The table lists 15 point defects in crystals that contain tellurium with their change in volume per atom and maximum gap near the Fermi level, calculated with PBE in GPAW 26.7.0.

```
crystal      crystal structure                                                              defect  change in volume (%)  max. gap near the Fermi level (eV)
Na2Te                     Pnma                                           P-doped, cell of 24 atoms                -2.563                                1.25
Ge2Sn4Te5Se               P3m1                                          Ag-doped, cell of 36 atoms                -2.432                                0.46
Te2Se                       C2                                           I-doped, cell of 27 atoms                -1.060                                0.21
CdTe               zinc blende                                          Ag-doped, cell of 32 atoms                -0.835                                0.59
K2MnTe2                   Ibam                                                              25% Sb                -0.728                                0.30
MgCd2Te2S                 Imm2                       10% Al, +2% biaxial strain in the (100) plane                -0.684                                0.59
ZnTe                     I-4m2                   12.5% Cl, +1.2% biaxial strain in the (001) plane                -0.182                                0.49
WTeO6                      R-3  Mo-doped, +1% biaxial strain in the (0001) plane, cell of 32 atoms                -0.054                                1.49
K2Te                      Immm   Sb-doped, +1% biaxial strain in the (110) plane, cell of 24 atoms                 0.058                                1.15
ZnCdTe2                   P3m1                      25% Mn, +2% biaxial strain in the (0001) plane                 0.115                                0.62
Al2CdTe4                   I-4                                          Sn-doped, cell of 35 atoms                 1.959                                0.94
ZnGa2Te4                   I-4                                          Pb-doped, cell of 35 atoms                 2.457                                0.71
Zn2TeSe                   P3m1                                           I-doped, cell of 36 atoms                 3.076                                0.40
Tl3SbTe3                   R3m                                                            16.7% Zn                 4.148                                0.41
Cs2Na2TeS                 P4mm                                          Sb-doped, cell of 24 atoms                 4.627                                1.23
```

In this table, the maximum gap near the Fermi level and the change in volume per atom show no clear relation. P-doped Na2Te and Sb-doped Cs2Na2TeS have nearly the same maximum gap near the Fermi level, 1.25 eV and 1.23 eV, but clearly different changes in volume per atom, -2.563 % and 4.627 %. Among these crystals, P-doped Na2Te has the smallest change in volume per atom, -2.563 %, while that of Sb-doped Cs2Na2TeS is largest, 4.627 %.